## Computed Poisson's ratio, longitudinal speed of sound and elastic constant C11 across crystals that contain oxygen

Here are 11 crystals that contain oxygen with their Poisson's ratio, longitudinal speed of sound and elastic constant C11. Every value was computed with PET-OMat-S, and the runs were done in UPET.

```
crystal             Poisson's ratio  longitudinal speed of sound (km/s)  C11 (GPa)
Ag6MoSiO8 (R3)                 0.38                                3.23      54.63
Gd2O3 (P-4m2)                  0.32                                4.70     171.63
SrMoGeO6 (P312)                0.31                                5.71     216.39
Li2TiWO6 (R3)                  0.32                                5.04     220.32
CdSnSeO2 (P4/mmm)              0.28                                4.68     263.62
Sc2AlBiO6 (R3)                 0.32                                6.56     276.26
Sr2VAlO6 (P4/mmm)              0.23                                7.66     280.29
HfNb2O6 (P4_2/mnm)             0.30                                7.07     304.35
CrFeO3 (R32)                   0.29                                8.01     324.23
MoO3 (ReO3 type)               0.25                                8.94     504.55
ReO3 (ReO3 type)               0.28                                7.43     591.01
```

Sorting the table by Poisson's ratio shows that the elastic constant C11 mostly goes the other way, so a higher Poisson's ratio tends to go with a lower elastic constant C11. Compare HfNb2O6 with CdSnSeO2: the Poisson's ratio is higher for HfNb2O6 (0.30 against 0.28), while the elastic constant C11 is higher (304.35 GPa against 263.62 GPa). Ag6MoSiO8 stands out with the highest Poisson's ratio in the table (0.38), and Sr2VAlO6 has the lowest Poisson's ratio (0.23).